Films that contain zinc: electron affinity, minimum direct gap and ionisation energy

Calculations with PBEsol+D3(BJ) in GPAW gave the electron affinity, minimum direct gap and ionisation energy shown here. The table contains 8 films that contain zinc. A prior relaxation with r2SCAN provided the structures for these calculations.

```
crystal           crystal structure    film  electron affinity (eV)  minimum direct gap (eV)  ionisation energy (eV)
MgZnSe2(10-10)                 R-3m   5.5 Å                   4.178                     1.01                   5.190
ZnCdSeS(010)                 Pmc2_1  21.1 Å                   4.477                     1.16                   5.638
ZnCdSe2(11-20)                 P3m1  10.3 Å                   4.221                     1.50                   5.726
ZnSe(10-10)                wurtzite  14.0 Å                   4.124                     1.59                   5.718
Zn2TeSe(11-20)                 P3m1   8.4 Å                   3.656                     1.90                   5.553
ZnBeCdSe3(11-20)               P3m1   4.0 Å                   3.546                     2.51                   6.053
Mg2Zn4Te3S3(010)                 Cm   6.2 Å                   3.481                     2.57                   5.876
Zn3SeS2(11-20)                 P3m1   3.9 Å                   3.313                     2.71                   6.023
```

The largest value of the ionisation energy is 6.053 eV, for ZnBeCdSe3(11-20). The smallest is 5.190 eV, for MgZnSe2(10-10). The ionisation energy and the minimum direct gap tend to rise together. Where the ionisation energy is higher, the minimum direct gap is mostly larger too. ZnCdSe2(11-20) and Zn2TeSe(11-20) go against this tendency. ZnCdSe2(11-20) has the higher ionisation energy of the two (5.726 eV against 5.553 eV). Yet its minimum direct gap is smaller (1.50 eV against 1.90 eV).